For 14 crystals of space group Cc that contain nitrogen, the formation energy and lattice parameter c were calculated in the unnamed plane-wave code with r2SCAN. The results are tabulated here.

```
crystal    formation energy (eV/atom)  c (Å)
Si3Ge3N8                       −0.713   5.78
Hf3Ge3N8                       −0.886   6.42
SiGe5N8                        −0.349   5.89
LaPd3I2N2                      −0.299   5.85
TiGeN2O                        −1.316   5.24
YPd3I2N2                       −0.267   5.87
ScAlInN3                       −1.193   5.28
TiSiN2O                        −1.893   5.08
SiSnN2O                        −1.048   5.21
HfSiN2O                        −2.024   5.34
ZrSiN2O                        −1.992   5.35
YScAlN3                        −1.749   5.02
Ca2MgN2                        −0.856   6.23
Ge3Sn3N8                        0.048   6.27
```

Of all entries, Hf3Ge3N8 shows the largest lattice parameter c (6.42 Å) and YScAlN3 the smallest lattice parameter c (5.02 Å). A larger lattice parameter c mostly goes with a higher formation energy in this table. One case against the trend: for Hf3Ge3N8 the lattice parameter c is 6.42 Å and the formation energy is −0.886 eV/atom, for LaPd3I2N2 the lattice parameter c is 5.85 Å and the formation energy is −0.299 eV/atom. The larger lattice parameter c here comes with the lower formation energy.